This table covers 17 point defects in crystals that contain germanium. It shows the substitution energy, distance to the site's neighbours and change in volume per atom of each. The values were computed with PET-MAD-S 1.6, using UPET.

| crystal | crystal structure | defect | substitution energy (eV) | mean distance to neighbours (Å) | change in volume (%) |
|---|---|---|---|---|---|
| CdCu2GeSe4 | I-42m | Ga-doped, cell of 32 atoms | −1.02 | 2.42 | −0.20 |
| CoGe | P2_13 | Si-doped, cell of 32 atoms | −0.80 | 2.59 | −0.80 |
| Mo3Ge | Pm-3n | Nb-doped, cell of 32 atoms | −0.42 | 2.88 | 0.42 |
| Pd5GeSn | P4/mmm | Mg-doped, cell of 28 atoms | −0.19 | 2.83 | −0.63 |
| Ge3C | P3m1 | Si-doped, cell of 32 atoms | −0.18 | 2.32 | −0.47 |
| Si2GeSnC2 | P3m1 | N-doped, cell of 24 atoms | −0.16 | 2.16 | 1.25 |
| Si6GeC | R3 | Ga-doped, cell of 32 atoms | −0.04 | 2.30 | −0.06 |
| Si3Ge4 | R3m | Ga-doped, cell of 42 atoms | 0.08 | 2.41 | 0.12 |
| ZnGeSb2 | I-42d | Te-doped, cell of 32 atoms | 0.08 | 2.74 | 0.67 |
| Ti4AlGeC2 | P-6m2 | Si-doped, cell of 32 atoms | 0.11 | 2.89 | −0.43 |
| Si6GeSn | P-42m | P-doped, cell of 32 atoms | 0.15 | 2.36 | −0.93 |
| BeGeAs2 | R3m | Sb-doped, cell of 28 atoms | 1.06 | 2.61 | 2.07 |
| Si8Ge3C5 | P-4 | Sb-doped, cell of 32 atoms | 1.44 | 2.44 | 1.67 |
| V3Ge | Pm-3n | In-doped, cell of 32 atoms | 1.93 | 2.75 | 1.81 |
| GeO2 | P4_2/mnm | Sb-doped, cell of 24 atoms | 2.02 | 1.97 | 3.40 |
| GeSn3O8 | Pmmm | Bi-doped, cell of 24 atoms | 3.32 | 2.15 | 2.93 |
| Si2GeN4 | Imma | Bi-doped, cell of 28 atoms | 5.87 | 2.13 | 5.00 |

Crystals with a higher substitution energy mostly have a larger change in volume per atom as well. This is a tendency, not a strict rule. Compare P-doped Si6GeSn with Nb-doped Mo3Ge. The substitution energy is higher for P-doped Si6GeSn, at 0.15 eV against −0.42 eV. The change in volume per atom of P-doped Si6GeSn, −0.93 %, is nevertheless smaller than that of Nb-doped Mo3Ge, 0.42 %.

All defects here carry no charge. The energies refer to exchange of atoms with the pure elements.